## Ionisation energy, surface energy, electron affinity and minimum direct gap in a set of films with (100) faces that contain oxygen

This table presents the ionisation energy, surface energy, electron affinity and minimum direct gap of 7 films with (100) faces that contain oxygen. The values were computed with PBE using ABINIT.

<table>
<tr><th>crystal</th><th>crystal structure</th><th>film</th><th>ionisation energy (eV)</th><th>surface energy (J/m²)</th><th>electron affinity (eV)</th><th>minimum direct gap (eV)</th></tr>
<tr><td>CaSc2CO2(100)</td><td>I4/mmm</td><td>3.9 Å</td><td>2.39</td><td>0.81</td><td>1.9</td><td>0.534</td></tr>
<tr><td>TiSiO4(100)</td><td>Pmn2_1</td><td>8.5 Å</td><td>6.24</td><td>1.27</td><td>4.1</td><td>2.187</td></tr>
<tr><td>RbAlO2(100)</td><td>Pna2_1</td><td>8.5 Å</td><td>3.10</td><td>0.65</td><td>0.8</td><td>2.295</td></tr>
<tr><td>HfTiO4(100)</td><td>P2_1</td><td>4.9 Å</td><td>7.36</td><td>1.11</td><td>4.6</td><td>2.798</td></tr>
<tr><td>SiGeO4(100)</td><td>Cmmm</td><td>6.1 Å</td><td>8.16</td><td>0.76</td><td>5.1</td><td>3.092</td></tr>
<tr><td>SiO2(100)</td><td>rutile</td><td>8.5 Å</td><td>8.63</td><td>0.98</td><td>4.1</td><td>4.545</td></tr>
<tr><td>CsClO3(100)</td><td>Pmn2_1</td><td>16.4 Å</td><td>6.26</td><td>0.12</td><td>1.1</td><td>5.255</td></tr>
</table>

The extremes of the minimum direct gap in this set are CsClO3(100), at 5.255 eV, and CaSc2CO2(100), at 0.534 eV, the former being the largest and the latter the smallest. As a rule, those crystals whose minimum direct gap is larger also have an ionisation energy that is higher. Not every pair follows the trend. CsClO3(100), whose minimum direct gap is larger than that of SiGeO4(100) (5.255 eV versus 3.092 eV), has an ionisation energy of 6.26 eV, which is lower than the 8.16 eV found for SiGeO4(100).